## Crystals of space group Fm-3m and their calculated density and mean nearest-neighbour distance

For 10 crystals of space group Fm-3m, the density and mean nearest-neighbour distance were calculated with r2SCAN, using VASP 6.6.1, and the results are collected in the table.

| crystal | density (g/cm³) | mean nearest-neighbour distance (Å) |
|---|---|---|
| FeCu7 | 8.92 | 2.54 |
| RbKW2O6 | 7.89 | 2.14 |
| V3Mo | 7.46 | 2.62 |
| LaNi2PbS6 | 5.76 | 2.47 |
| TiGe2SnO6 | 5.55 | 2.11 |
| LaH3 | 5.47 | 2.41 |
| Ca2OsH6 | 4.88 | 1.90 |
| Ca6BiSbN2 | 4.29 | 2.64 |
| Cs2NaYBr6 | 3.91 | 3.04 |
| Na2MnF6 | 3.28 | 2.00 |

The highest density in this set belongs to FeCu7 (8.92 g/cm³) and the lowest to Na2MnF6 (3.28 g/cm³). The mean nearest-neighbour distance and the density show no clear relation in this table. V3Mo and Ca6BiSbN2 sit almost level in mean nearest-neighbour distance (2.62 Å and 2.64 Å), while their density values, 7.46 g/cm³ and 4.29 g/cm³, are well apart.